# Calculated maximum zone-centre phonon frequency without LO shift, minimum direct gap and minimum optical phonon frequency for crystals of space group C2 that contain sulfur

Calculated values of maximum zone-centre phonon frequency without LO shift, minimum direct gap and minimum optical phonon frequency are given for 8 crystals of space group C2 that contain sulfur. The calculations used PBEsol in GPAW.

```
crystal,"max. phonon at Γ, no LO shift (cm⁻¹)",minimum direct gap (eV),min. optical phonon at Γ (cm⁻¹)
Ga2Cu2Se3S,331.61,0.260,63.7
Ga2Cu2TeS3,342.45,0.519,68.8
Ga2Cu2SeS3,354.26,0.559,72.5
HfSnSe2S2,357.64,1.100,36.3
Al2Cu2SeS3,430.77,1.472,71.1
HfTiSe2S2,407.95,1.656,46.2
ZrHfSe2S2,376.07,1.929,43.0
Li6HS2I,1038.42,3.624,36.2
```

The largest minimum direct gap belongs to Li6HS2I and the smallest minimum direct gap to Ga2Cu2Se3S. The minimum direct gap and the maximum zone-centre phonon frequency without LO shift broadly move together: crystals with a larger minimum direct gap generally have a higher maximum zone-centre phonon frequency without LO shift. ZrHfSe2S2 and Al2Cu2SeS3 run against this: ZrHfSe2S2 has the larger minimum direct gap (1.929 eV against 1.472 eV), yet its maximum zone-centre phonon frequency without LO shift is lower, 376.07 cm⁻¹ against 430.77 cm⁻¹. The mean minimum direct gap is 0.446 eV over the 3 crystals that contain gallium and 1.956 eV over the remainder.